Calculated Debye temperature, shear modulus and formation energy of crystals that contain tungsten

The table below gives the calculated Debye temperature, shear modulus and formation energy of 15 crystals that contain tungsten, obtained with PBEsol in the unnamed code.

| crystal | structure | elastic Debye temperature (K) | shear modulus (GPa) | formation energy (eV/atom) |
|---|---|---|---|---|
| BaCaW2O8 | I-4 | 278.5 | 26.49 | -2.668 |
| HfWCN | P3m1 | 542.0 | 195.30 | -0.701 |
| TiW2CN2 | Amm2 | 683.4 | 252.38 | -0.657 |
| AlRh2W | P4/mmm | 475.4 | 148.88 | -0.626 |
| W3Mo5N8 | C2/m | 697.9 | 247.45 | -0.525 |
| Ti2VWSi4 | Pmm2 | 390.7 | 51.63 | -0.425 |
| WSi2 | P6_222 | 553.5 | 158.12 | -0.382 |
| Ti3Al2W | P4/mmm | 416.1 | 65.92 | -0.311 |
| RhIrWMo | Pmmm | 456.1 | 185.79 | -0.261 |
| Ta2W3C5 | P-6m2 | 585.1 | 230.73 | -0.257 |
| TiAl10W | P312 | 524.3 | 70.06 | -0.174 |
| RuWSi | half-Heusler | 373.2 | 85.64 | -0.173 |
| Nb5WMo4 | P4/mmm | 378.2 | 86.53 | -0.113 |
| Ta3Al2W3 | R32 | 345.2 | 101.69 | -0.112 |
| TaNbW2 | Heusler | 305.7 | 87.31 | -0.071 |

In most cases a crystal with a higher Debye temperature also has a higher shear modulus. One exception is Ti2VWSi4, whose Debye temperature of 390.7 K is higher than the 305.7 K of TaNbW2, whilst its shear modulus, 51.63 GPa, is lower than 87.31 GPa. Of these crystals, TiW2CN2 has the highest shear modulus, at 252.38 GPa, whilst BaCaW2O8 has the lowest shear modulus, at 26.49 GPa.